I used GPAW 26.7.0 with PBE+D3(BJ) to calculate the minimum direct gaps of 16 crystals that contain caesium, and the table lists the results. Before these calculations, I relaxed the crystal structures with PBEsol. The mean atomic mass is fixed by the formula of each crystal and is therefore not a calculated result.

| crystal | structure | minimum direct gap (eV) | mean atomic mass (u) |
|---|---|---|---|
| Cs4MgAs2Cl12 | R-3m | 3.179 | 60 |
| Cs2AgSbI6 | Fm-3m | 1.392 | 126 |
| CsCl | CsCl type | 5.352 | 84 |
| CsPbI3 | P4/mbm | 1.402 | 144 |
| CsPbBr3 | Amm2 | 1.686 | 116 |
| CsKS | half-Heusler | 2.700 | 68 |
| CsPbBr3 | I4/mcm | 1.689 | 116 |
| CsPbBr3 | Pnma | 2.929 | 116 |
| CsPbBr3 | cubic perovskite | 1.491 | 116 |
| Cs2AgSbBr6 | Fm-3m | 1.889 | 97 |
| CsSnBr3 | cubic perovskite | 0.322 | 98 |
| Cs2AgSbCl6 | Fm-3m | 2.325 | 71 |
| Cs2GeSnI6 | P4/m | 0.218 | 122 |
| CsPH2O4 | P2_1 | 5.551 | 29 |
| Cs2AgSbF6 | Fm-3m | 3.105 | 61 |
| CsPbI3 | cubic perovskite | 1.275 | 144 |

The minimum direct gap ranges from 0.218 eV for Cs2GeSnI6 to 5.551 eV for CsPH2O4. The table shows a general trend of smaller minimum direct gaps in crystals with higher mean atomic masses.

CsPbI3 (P4/mbm) does not fit this tendency: its mean atomic mass is higher than that of CsSnBr3 (144 u against 98 u), yet its minimum direct gap is larger (1.402 eV against 0.322 eV). Taking the 3 crystals that contain chlorine as a group, I obtain a mean minimum direct gap of 3.619 eV, against 1.973 eV for all other entries.